## Crystals of space group R-3c that contain selenium, with calculated lattice parameter a, bulk modulus and longitudinal speed of sound

For 6 crystals of space group R-3c that contain selenium, the lattice parameter a, bulk modulus and longitudinal speed of sound given here were computed at the PET-OMAD-S level using UPET.

```
crystal	a (Å)	bulk modulus (GPa)	longitudinal speed of sound (km/s)
In2Se3	6.8991	63.58	3.8
LuBSe3	6.3545	56.83	3.8
Ga2Se3	6.4865	72.05	4.0
Y2Se3	7.1019	62.43	4.3
Sc2Se3	6.6674	66.94	4.8
Al2Se3	6.3984	79.86	5.3
```

In this set of crystals, the bulk modulus shows no clear dependence on the lattice parameter a. The lattice parameters a range from 6.3545 Å for LuBSe3 to 7.1019 Å for Y2Se3.